Using VASP and PBE+D3(BJ), the band gaps were calculated for 11 crystals that contain gallium. The results are tabulated below. The crystal structures used here had previously been relaxed with PBE. The mean atomic mass is not a calculated result but follows directly from the chemical formula.

| crystal | structure | band gap (eV) | mean atomic mass (u) |
|---|---|---|---|
| AlGaO3 | R-3 | 3.740 | 28.9 |
| GaAlN2 | Cm | 2.754 | 31.2 |
| Ga3InO6 | R3 | 1.866 | 42.0 |
| Al2GaAs3 | Imm2 | 1.168 | 58.1 |
| AlGa2In2As2P3 | Cm | 0.657 | 63.9 |
| GaAuGeSe4 | I-4 | 0.558 | 93.6 |
| AlGa2BAs4 | Pm | 0.468 | 59.6 |
| AlGa2SbAs2 | Imm2 | 0.167 | 73.0 |
| Ga4BiSb3 | P-4m2 | 0.000 | 106.6 |
| GaInSb2 | R3m | 0.000 | 107.0 |
| Li4Mg8GaAg3 | Pm-3m | 0.000 | 38.5 |

A mean band gap of 0.056 eV is found for the 3 crystals that contain antimony, against 1.401 eV for all other entries. Taken as a whole, the entries with a larger band gap show a lower mean atomic mass in most cases. The trend does not hold for AlGa2In2As2P3 and Li4Mg8GaAg3. Although the band gap of AlGa2In2As2P3 is larger (0.657 eV compared with 0.000 eV), its mean atomic mass of 63.9 u is higher than the 38.5 u of Li4Mg8GaAg3.